# Values of maximum gap near the Fermi level and maximum atomic spin moment across point defects in crystals that contain tin

The table below lists the maximum gap near the Fermi level and maximum atomic spin moment of 6 point defects in crystals that contain tin, all calculated with PBEsol+D3(BJ) in SIESTA. Before these calculations, all structures had been relaxed with PBE.

| crystal | crystal structure | defect | max. gap near the Fermi level (eV) | max. spin moment of an atom (μB) |
|---|---|---|---|---|
| GeSnO4 | Cmmm | N-doped, cell of 24 atoms | 0.406 | 0.702 |
| SnO2 | P4_2/mnm | Sn vacancy, cell of 23 atoms | 0.653 | 0.649 |
| Mg2SiSnN4 | C2 | Bi-doped, cell of 32 atoms | 1.179 | 0.254 |
| Si2SnO6 | C2 | Ga-doped, cell of 36 atoms | 3.086 | 0.147 |
| Mg4Si3SnN8 | C2 | Ga-doped, cell of 32 atoms | 2.587 | 0.124 |
| Sn3N4 | Fd-3m | Al-doped, cell of 28 atoms | 0.333 | 0.119 |

- The largest maximum gap near the Fermi level belongs to Ga-doped Si2SnO6, with 3.086 eV, and the smallest maximum gap near the Fermi level to Al-doped Sn3N4, with 0.333 eV.
- Do not look for a trend between the maximum atomic spin moment and the maximum gap near the Fermi level here, because the table does not show one.
- Split the table in two: the 3 crystals that contain silicon average 2.284 eV in maximum gap near the Fermi level, and the rest average 0.464 eV.